For each of 8 films that contain cobalt, the table gives density of states near the Fermi level and mean nearest-neighbour distance. These are r2SCAN+rVV10 results obtained with the unnamed code.

| crystal | crystal structure | film | DOS within 0.2 eV of the Fermi level (states/eV per atom) | mean nearest-neighbour distance (Å) |
|---|---|---|---|---|
| Co3Si(0001) | P6_3/mmc | 5.9 Å | 1.310 | 2.377 |
| CoRe3(10-10) | P6_3/mmc | 13.8 Å | 0.897 | 2.608 |
| CoS(10-10) | NiAs type | 8.6 Å | 0.822 | 2.233 |
| Ti2CoNi2Si4(11-20) | P3m1 | 7.7 Å | 0.553 | 2.295 |
| Al4CoIr2(0001) | R-3m | 19.9 Å | 0.500 | 2.487 |
| CoPtSi4(11-20) | R-3m | 7.8 Å | 0.360 | 2.325 |
| ThCoSi3(100) | I4mm | 8.3 Å | 0.347 | 2.394 |
| CoNi2Si6(100) | Immm | 7.6 Å | 0.255 | 2.300 |

Density of states near the Fermi level ranges from 0.255 states/eV per atom for CoNi2Si6(100) to 1.310 states/eV per atom for Co3Si(0001). In this table, mean nearest-neighbour distance does not follow density of states near the Fermi level in any clear way.